Band gap and density of crystals that contain strontium from calculation

Using SIESTA with LDA, we calculated the band gap and density of 13 crystals that contain strontium, and the results are collected in the table. Mean atomic mass is not a calculated result but follows from the chemical formula.

\begin{tabular}{lrrr}
\hline
crystal & mean atomic mass (u) & band gap (eV) & density (g/cm³) \\
\hline
BaSrRu2O6 (Amm2) & 52.31 & 0.0 & 7.131 \\
Sr2ZnWO6 (Fm-3m) & 52.05 & 2.8 & 7.124 \\
SrCo2Ge2 (I4/mmm) & 70.15 & 0.0 & 7.095 \\
Sr2ZrHfO6 (P4/mcc) & 54.09 & 3.9 & 6.799 \\
Sr2RuSnO6 (I4/m) & 49.10 & 0.0 & 6.559 \\
SrCu2As2 (P-3m1) & 72.91 & 0.0 & 6.148 \\
BaSrTi2O6 (Pmm2) & 41.67 & 1.8 & 5.802 \\
Sr2Zr2Te3Se3 (Amm2) & 97.74 & 0.0 & 5.530 \\
Sr2ZrO4 (I4/mmm) & 47.21 & 3.1 & 5.286 \\
Sr3CaSe4 (Pm-3m) & 77.35 & 2.1 & 4.584 \\
SrF2 (fluorite) & 41.87 & 6.9 & 4.538 \\
Sr2AsF (P4/mmm) & 67.29 & 0.0 & 4.526 \\
SrLi3 (Cu3Au type) & 27.11 & 0.0 & 1.543 \\
\hline
\end{tabular}

Comparing density with mean atomic mass across the entries reveals no clear pattern. Averaged over the 6 crystals that contain oxygen, the density is 6.450 g/cm³. For the rest, it is 4.852 g/cm³. Among all entries, BaSrRu2O6 shows the highest density (7.131 g/cm³) and SrLi3 the lowest (1.543 g/cm³).

With LDA, calculated band gaps usually come out smaller than measured values. Usually, LDA underestimates volumes slightly, so densities come out slightly high.